Ionisation energy and band gap of films with (010) faces

Listed below are 7 films with (010) faces together with their ionisation energy and band gap. All values were obtained from PBE+D4 calculations performed in VASP 6.6.1. The geometries used here were obtained from an earlier relaxation with PBE.

```
crystal,crystal structure,film,ionisation energy (eV),band gap (eV)
Ag2O3(010),Fdd2,12.9 Å,6.64,0.2
LaBO3(010),P2_1/m,5.1 Å,6.53,3.6
AlGaIn2N4(010),Cm,8.4 Å,5.34,0.8
AlBN2(010),–,"10 Å, Al at the surface",5.23,2.1
Au2S3(010),Fdd2,10.8 Å,5.19,0.3
Mg2ZnO3(010),Immm,4.3 Å,5.06,2.2
Ga3As2P(010),Imm2,18.0 Å,4.97,1.0
```

These data do not suggest a clear dependence of the ionisation energy on the band gap. LaBO3(010) shows the largest band gap in the set, 3.6 eV, while Ag2O3(010) shows the smallest, 0.2 eV.